### Calculated density, minimum direct gap and mean nearest-neighbour distance for crystals of space group R-3m that contain oxygen

This file covers 8 crystals of space group R-3m that contain oxygen. Their density, minimum direct gap and mean nearest-neighbour distance are results of calculations with rSCAN in VASP 6.6.1, not measured values.

```
crystal   density (g/cm³)  minimum direct gap (eV)  mean nearest-neighbour distance (Å)
KLaO2               4.722                    4.236                               2.5561
NaScO2              3.574                    5.209                               2.2031
ZrHfO4              8.572                    4.220                               2.1788
InAgO2              7.164                    1.500                               2.1052
MgZnO2              5.341                    3.733                               2.1040
ZrTiO4              5.569                    2.126                               2.0774
LiCoO2              5.130                    1.860                               1.9557
K2MgC2O6            2.835                    4.773                               1.6231
```

NaScO2 shows the largest minimum direct gap in the set, 5.209 eV, while InAgO2 shows the smallest, 1.500 eV. As a tendency, the minimum direct gap is smaller for crystals whose density is higher. The tendency does not hold for ZrHfO4 and LiCoO2. Although the density of ZrHfO4 is higher (8.572 g/cm³ compared with 5.130 g/cm³), its minimum direct gap, 4.220 eV, is larger than that of LiCoO2, 1.860 eV.